The table below lists the maximum atomic spin moment and maximum atomic orbital moment of 9 crystals that contain vanadium, which I calculated with PBEsol+SOC in VASP 6.6.1. Before these calculations, the structures had been relaxed with another method, namely PBEsol. The mean atomic mass is taken from the formula, so it is not a calculated result like the rest of the table.

```
crystal   structure  max. spin moment of an atom (μB)  mean atomic mass (u)  max. orbital moment of an atom (μB)
V2Zn5Al        C222                              1.76                    57                                0.029
MgVO3          Cmcm                              0.99                    25                                0.023
CsVCl3     P6_3/mmc                              2.07                    58                                0.033
VZnO3          Cmcm                              0.99                    33                                0.024
VO2          rutile                              1.01                    28                                0.021
Zr2HfVS8       C222                              1.02                    56                                0.035
MgV2ZnO6       Amm2                              1.01                    29                                0.024
VZn3           Fmmm                              1.99                    62                                0.046
SrVNiAs2      I-4m2                              1.09                    69                                0.009
```

Broadly, I see mean atomic mass and maximum atomic spin moment rising and falling together here, in the sense that a higher mean atomic mass tends to come with a larger maximum atomic spin moment. I would point to VZnO3 and VO2 as a case that goes against this. Although VZnO3 has the higher mean atomic mass (33 u, compared with 28 u), its maximum atomic spin moment (0.99 μB) is smaller than that of VO2 (1.01 μB). Splitting the table into the 4 crystals that contain oxygen and the rest, I find mean values of maximum atomic spin moment of 1.00 μB and 1.59 μB.